## Results for crystals that contain sodium: density and static permittivity

The density and static permittivity reported here for 11 crystals that contain sodium are calculated values. They were obtained with VASP, using PBEsol.

| crystal | structure | density (g/cm³) | static relative permittivity |
|---|---|---|---|
| Cs2NaYF6 | Fm-3m | 4.485 | 9.0 |
| NaLiNb2O6 | C2/c | 3.957 | 14.1 |
| NaBiF6 | Fm-3m | 3.607 | 3.9 |
| Cs2NaAlH6 | Fm-3m | 3.511 | 9.2 |
| Na4Br2O | I4/mmm | 2.964 | 9.1 |
| Na6SO5 | P3 | 2.483 | 7.0 |
| KNa3O2 | Pn-3m | 2.382 | 11.0 |
| NaPO2 | Imm2 | 2.323 | 6.2 |
| NaLi2N3O6 | Imm2 | 2.168 | 10.9 |
| NaLiC2 | Imm2 | 1.497 | 7.3 |
| NaBH4 | F-43m | 1.164 | 7.6 |

With 14.1, NaLiNb2O6 has the highest static permittivity of all crystals in the table, whereas the static permittivity of NaBiF6 is lowest, at 3.9. Within this set, the densities and static permittivities show no evident correlation. The mean static permittivity amounts to 10.8 for the 3 crystals that contain lithium and to 7.9 for all other crystals in the table.